Volume per atom and density computed for a set of crystals that contain ruthenium

We calculated volume per atom and density for 14 crystals that contain ruthenium. All values come from PBE calculations carried out in CP2K.

| crystal | volume per atom (Å³) | density (g/cm³) |
|---|---|---|
| ZrRuN2 (R-3m) | 10.693 | 8.55 |
| ScRu2BiO6 (P4/mmm) | 12.278 | 7.47 |
| CrRu2Si (Heusler) | 13.027 | 8.99 |
| NiPdRu6Si4 (Pm) | 13.260 | 9.22 |
| Sr6ZnRu2O12 (C2/m) | 14.186 | 5.49 |
| ZrNiRuSi2 (I-4m2) | 14.712 | 6.93 |
| RuWGe2 (Heusler) | 14.889 | 11.99 |
| RuMo (P4/mmm) | 14.965 | 10.93 |
| RuW (Fd-3m) | 15.077 | 15.69 |
| Al6Cu2Ru (Cmcm) | 16.636 | 4.33 |
| RuGe (P6_3/mmc) | 19.130 | 7.54 |
| Ru2Sb2TeS (P2_1) | 21.224 | 7.89 |
| HfRuSb (half-Heusler) | 21.689 | 10.24 |
| RuSn2 (rutile) | 24.851 | 7.54 |

The volume per atom ranges from 10.693 Å³ for ZrRuN2 to 24.851 Å³ for RuSn2. Knowing the volume per atom of a crystal in this set says little about its density. Mean atomic mass divided by volume per atom gives the density. For mass in u and volume in Å³, the conversion factor to g/cm³ is 1.6605. Although the volume per atom of ZrNiRuSi2 (14.712 Å³) is close to that of RuWGe2 (14.889 Å³), the two differ noticeably in density, with 6.93 g/cm³ against 11.99 g/cm³. Because PBE usually gives slightly larger volumes than measured, the densities it yields are usually slightly too low.